Listed below are 16 crystals of space group R-3m. Their minimum direct gaps were calculated in VASP with TPSS. Before these calculations, all structures were relaxed with PBEsol. The mean atomic mass is not calculated but taken from the formula.

```
crystal       minimum direct gap (eV)  mean atomic mass (u)
Pb2TeS                           0.55                   144
YbPbSe2                          1.33                   135
GeSnTe2                          0.20                   112
YbPbS2                           1.67                   111
Ba10As5Br4Cl                     1.13                   105
Sr10As5Br4Cl                     1.55                    80
RbLaS2                           2.94                    72
Cs4TaGaCl12                      1.33                    67
BaSrO2                           2.66                    64
Y2ScInN4                         1.52                    49
KCu3O2                           1.56                    44
Y2ScGaN4                         1.42                    44
Sc3In2N5                         1.29                    43
NaCu3O2                          1.33                    41
Y2ScAlN4                         1.27                    38
Si4Ge                            1.43                    37
```

RbLaS2 tops the table in minimum direct gap with 2.94 eV, and GeSnTe2 comes last with 0.20 eV. No clear link between mean atomic mass and minimum direct gap appears here.